### Films with (010) faces: work function and density of states near the Fermi level

We collect here the work function and density of states near the Fermi level of 9 films with (010) faces. PBEsol calculations in GPAW 26.7.0 provide every value.

```
crystal	crystal structure	film	work function (eV)	DOS within 0.2 eV of the Fermi level (states/eV per atom)
WMoO4(010)	Cmmm	14.0 Å	5.322	0.345
Al3Ni2Cu(010)	Cmmm	12.3 Å	4.674	0.366
Ta3CN2(010)	Amm2	13.7 Å	4.454	0.380
Ag3CO3(010)	–	9 Å, C at the surface	4.439	0.395
Al5CoNi(010)	Cm	5.6 Å	4.411	0.621
FeNiF4(010)	Cmmm	10.1 Å	5.334	0.840
Ti2Al3Co(010)	–	12 Å, Co at the surface	3.921	0.955
MgCu2O3(010)	Pmmn	4.7 Å	5.723	0.971
AgW3(010)	Cmmm	4.4 Å	4.613	1.047
```

The work function ranges from 3.921 eV for Ti2Al3Co(010) to 5.723 eV for MgCu2O3(010). Knowing the work function of a crystal here tells little about its density of states near the Fermi level. The work function hardly separates Al3Ni2Cu(010) from AgW3(010), at 4.674 eV and 4.613 eV, while the density of states near the Fermi level does, at 0.366 states/eV per atom and 1.047 states/eV per atom. Of the crystals in the table, 3 contain aluminium. Their mean work function is 4.335 eV, against 4.981 eV for the remainder.